None of the numbers in this table were measured. They are the lattice parameter a, transverse speed of sound and bulk modulus of 17 crystals of the Cu3Au type, computed with PBE in VASP.

| crystal | a (Å) | transverse speed of sound (km/s) | bulk modulus (GPa) |
|---|---|---|---|
| VZn3 | 3.8287 | 2.99 | 116.41 |
| ScIn3 | 4.5402 | 1.76 | 56.48 |
| PtRu3 | 3.8430 | 3.59 | 297.65 |
| TiZn3 | 3.9236 | 2.52 | 99.18 |
| FeNi3 | 3.5426 | 3.31 | 195.33 |
| YGa3 | 4.2821 | 2.45 | 67.22 |
| HfRh3 | 3.9397 | 2.98 | 221.70 |
| TiPd3 | 3.9231 | 2.97 | 180.29 |
| Fe3Sn | 3.8118 | 2.63 | 124.22 |
| Pd3Ru | 3.9032 | 2.69 | 200.93 |
| AgPd3 | 3.9869 | 2.00 | 145.60 |
| Ni3Sb | 3.7357 | 2.56 | 165.55 |
| NbIr3 | 3.9212 | 3.32 | 316.92 |
| PrTl3 | 4.8577 | 1.43 | 41.14 |
| CdPt3 | 4.0410 | 1.74 | 190.03 |
| NbRu3 | 3.8925 | 3.41 | 269.98 |
| Zn3Mo | 3.8683 | 3.00 | 136.96 |

The largest lattice parameter a belongs to PrTl3 (4.8577 Å), while FeNi3 has the smallest (3.5426 Å). There is a general tendency in the table for a higher transverse speed of sound to go along with a smaller lattice parameter a. Compare NbIr3 and Ni3Sb: the transverse speed of sound is higher for NbIr3 (3.32 km/s, against 2.56 km/s), while the lattice parameter a is larger (3.9212 Å, against 3.7357 Å). The tendency does not hold for NbRu3 and Fe3Sn either. Here NbRu3 is the crystal with the higher transverse speed of sound, 3.41 km/s as opposed to 2.63 km/s, while its lattice parameter a (3.8925 Å) is larger than that of Fe3Sn (3.8118 Å).